We compute the density of states near the Fermi level, outward shift of the neighbours and defect formation energy of 21 carbon vacancies with r2SCAN, using VASP, and collect the results in the table below.

\begin{tabular}{lrrrrr}
\hline
crystal & crystal structure & defect & DOS within 0.4 eV of the Fermi level (states/eV per atom) & mean outward shift of neighbours (Å) & defect formation energy (eV) \\
\hline
Ge2PbC3 & P3m1 & C vacancy (site 2 of 3), cell of 23 atoms & 0.202 & 0.18 & -2.562 \\
InC & rock salt & C vacancy, cell of 31 atoms & 0.486 & 0.09 & -0.733 \\
Ta8C5 & R-3m & C vacancy (site 3 of 3), cell of 25 atoms & 0.475 & 0.00 & 0.086 \\
Si3Ge3C2 & P3m1 & C vacancy (next to 3 Ge and 1 Si), cell of 31 atoms & 0.136 & -0.18 & 0.107 \\
TiVC2 & R-3m & C vacancy, cell of 27 atoms & 0.359 & 0.10 & 0.233 \\
SnGeSiC & P6\_3mc & C vacancy, cell of 31 atoms & 0.126 & -0.60 & 0.345 \\
Si5C & P2/m & C vacancy, cell of 23 atoms & 0.177 & 0.28 & 0.402 \\
NbSiC2 & P6\_3mc & C vacancy (4-fold site), cell of 31 atoms & 0.322 & -0.01 & 0.466 \\
TaNbC2 & R-3m & C vacancy, cell of 27 atoms & 0.347 & 0.11 & 0.502 \\
YC2 & I4/mmm & C vacancy, cell of 23 atoms & 0.235 & -0.50 & 0.649 \\
Ta2VC3 & I4/mmm & C vacancy (next to 5 Ta and 1 V), cell of 29 atoms & 0.437 & 0.08 & 0.707 \\
Ti2C & Fd-3m & C vacancy, cell of 23 atoms & 0.681 & 0.02 & 0.972 \\
TaMo2Si2C5 & P3m1 & C vacancy (site 4 of 5), cell of 39 atoms & 0.475 & -0.18 & 1.753 \\
Hf4C3N & Pm-3m & C vacancy, cell of 31 atoms & 0.180 & 0.08 & 1.969 \\
Zr2RuC & P6\_3/mmc & C vacancy, cell of 31 atoms & 0.647 & 0.07 & 2.103 \\
Ta3CN2 & R32 & C vacancy, cell of 23 atoms & 0.346 & 0.02 & 2.135 \\
Sc2BC2 & I4/mmm & C vacancy, cell of 24 atoms & 0.375 & 0.05 & 2.201 \\
HfTiCN & I-4m2 & C vacancy (next to 4 Hf and 2 Ti), cell of 31 atoms & 0.328 & 0.08 & 2.211 \\
Ti3AlC & Pm-3m & C vacancy, cell of 39 atoms & 0.700 & -0.06 & 2.481 \\
W2MoC3 & P-6m2 & C vacancy (next to 3 Mo and 3 W), cell of 23 atoms & 0.281 & 0.01 & 2.805 \\
HfTaAlC & P-3m1 & C vacancy (next to 6 Ta), cell of 31 atoms & 0.403 & -0.01 & 3.099 \\
\hline
\end{tabular}

With 0.28 Å, the C vacancy in Si5C reaches the largest outward shift of the neighbours of the set. The C vacancy in SnGeSiC marks the other end with -0.60 Å. Across the table, the outward shift of the neighbours gives no clear indication of the defect formation energy. For the 3 entries that contain germanium, the average outward shift of the neighbours comes to -0.20 Å, while the remaining entries average 0.01 Å. The defects carry no charge, and we compute their energies with the pure elements as the reservoir for exchanged atoms.